This table covers 11 films with (110) faces. For each crystal it gives electron affinity, ionisation energy and band gap. The values come from PBEsol+D3(BJ) calculations run in GPAW. Structure relaxation was done in a separate step with r2SCAN.

| crystal | crystal structure | film | electron affinity (eV) | ionisation energy (eV) | band gap (eV) |
|---|---|---|---|---|---|
| GaSb(110) | zinc blende | 10.8 Å | 4.0 | 4.427 | 0.47 |
| CdGeAs2(110) | I-42d | 6.3 Å | 4.6 | 5.118 | 0.50 |
| HgS(110) | zinc blende | 10.4 Å | 5.0 | 5.575 | 0.53 |
| MgTe(110) | rock salt | 12.5 Å | 4.2 | 4.799 | 0.59 |
| SrCaPCl(110) | P4/mmm | 9.1 Å | 2.6 | 3.436 | 0.83 |
| GaAs(110) | zinc blende | 8.0 Å | 3.9 | 4.935 | 1.03 |
| CuBr(110) | zinc blende | 6.1 Å | 4.1 | 5.214 | 1.07 |
| Ga2SeS(110) | Pmn2_1 | 10.4 Å | 4.2 | 5.580 | 1.42 |
| Li2SiO3(110) | Cmc2_1 | 4.7 Å | 1.6 | 5.567 | 3.93 |
| CsKF2(110) | P4/mmm | 11.4 Å | 0.7 | 5.268 | 4.55 |
| Rb2SiF6(110) | Fm-3m | 11.9 Å | 1.3 | 8.007 | 6.66 |

In this table, a larger band gap tends to go with a smaller electron affinity. The tendency has exceptions. Ga2SeS(110) and SrCaPCl(110) are an example of an exception. Although the band gap of Ga2SeS(110) is larger, at 1.42 eV against 0.83 eV, its electron affinity is larger, at 4.2 eV against 2.6 eV. For Rb2SiF6(110), the band gap is 6.66 eV. No other crystal in the table reaches this value. At the other end, GaSb(110) has the smallest band gap, 0.47 eV.